**Table of density and mean nearest-neighbour distance for crystals that contain hafnium**

The calculations used MACE-MPA-0 as implemented in MACE. They were carried out for 16 crystals that contain hafnium. The table gives the resulting density and mean nearest-neighbour distance. The mean atomic mass was taken from the formula. The calculations do not affect it.

| crystal | density (g/cm³) | mean nearest-neighbour distance (Å) | mean atomic mass (u) |
|---|---|---|---|
| Zr2HfTiSe8 (C222) | 5.387 | 2.61 | 87 |
| Zr2Hf2SnS10 (R-3m) | 5.402 | 2.59 | 65 |
| SrSc2HfO6 (P4/mmm) | 5.804 | 2.14 | 45 |
| CaHfO3 (P4mm) | 6.265 | 2.10 | 53 |
| HfTiSn2O6 (Pmm2) | 6.525 | 2.02 | 56 |
| NaLiLa2Hf4O12 (P1) | 7.592 | 2.13 | 61 |
| HfSnO4 (Pnc2) | 8.087 | 2.05 | 60 |
| HfMoC2 (R3m) | 8.732 | 2.02 | 75 |
| ZrHfNi2Sn2 (R3m) | 9.027 | 2.64 | 104 |
| Hf3NiSi4 (Pm) | 9.111 | 2.48 | 88 |
| HfAl (P4/mmm) | 9.149 | 2.97 | 103 |
| HfNbCrN3 (I4mm) | 9.420 | 2.09 | 61 |
| HfTa2Nb2C5 (R-3m) | 11.350 | 2.25 | 79 |
| Hf3TiN4 (Pmmm) | 11.823 | 2.22 | 80 |
| Hf3Ta2WN6 (P-6) | 13.817 | 2.13 | 97 |
| Hf2W3N5 (R-3m) | 14.875 | 2.20 | 98 |

The mean nearest-neighbour distance and the mean atomic mass tend to rise together. This holds for most, though not necessarily all, entries. Compare SrSc2HfO6 with HfMoC2. SrSc2HfO6 has the larger mean nearest-neighbour distance of the two, 2.14 Å against 2.02 Å. Its mean atomic mass is still lower, 45 u against 75 u. This pair is an exception.

A further counterexample is Zr2Hf2SnS10 compared with Hf3Ta2WN6. The mean nearest-neighbour distance of Zr2Hf2SnS10 is 2.59 Å. The mean nearest-neighbour distance of Hf3Ta2WN6 is 2.13 Å. Even so, the mean atomic mass of Zr2Hf2SnS10 is lower: 65 u for Zr2Hf2SnS10 against 97 u for Hf3Ta2WN6. The mean nearest-neighbour distance is almost equal for SrSc2HfO6 and Hf3Ta2WN6, at 2.14 Å and 2.13 Å. The mean atomic mass is not. It is 45 u for SrSc2HfO6 and 97 u for Hf3Ta2WN6.